The formation energy, mean nearest-neighbour distance and density given below for 16 crystals that contain niobium come from calculations with HSE06 in the unnamed code.

```
crystal,formation energy (eV/atom),mean nearest-neighbour distance (Å),density (g/cm³)
NbIn (R-3m),0.21,2.936,8.328
TaNb5 (F-43m),0.09,2.848,9.690
TaNb (R-3m),0.06,2.825,12.349
TaNb2W5 (I4/mmm),-0.07,2.773,16.254
Nb3Sn (Pm-3n),-0.27,2.719,8.952
Nb3Ge (Pm-3n),-0.38,2.640,8.646
Nb3Rh (Pm-3n),-0.39,2.638,9.413
TaNbMo2As8 (Pm),-0.47,2.555,8.578
Hf2Nb4C3 (C2/m),-0.69,2.184,9.666
Nb5C2N3 (P-6m2),-0.89,2.220,8.079
TaNb7N8 (P-6m2),-1.26,2.191,9.363
TaNbBi2O8 (P2),-2.17,1.996,8.570
Mg2NbO3 (P-3m1),-2.42,2.091,5.456
Rb2KTaNb2O9 (P3m1),-2.58,2.062,5.998
SrCa3Nb2O9 (P-3m1),-2.87,2.076,3.976
Ca3Nb2O8 (C2/m),-2.96,1.936,3.769
```

The formation energy tends to follow the mean nearest-neighbour distance, being higher for most crystals whose mean nearest-neighbour distance is larger. SrCa3Nb2O9 and TaNbBi2O8 go against this tendency: with a mean nearest-neighbour distance of 2.076 Å, SrCa3Nb2O9 exceeds TaNbBi2O8 (1.996 Å) in this respect, yet its formation energy, -2.87 eV/atom, is lower than that of TaNbBi2O8, -2.17 eV/atom. The largest mean nearest-neighbour distance in the table belongs to NbIn, at 2.936 Å, while Ca3Nb2O8 has the smallest, at 1.936 Å.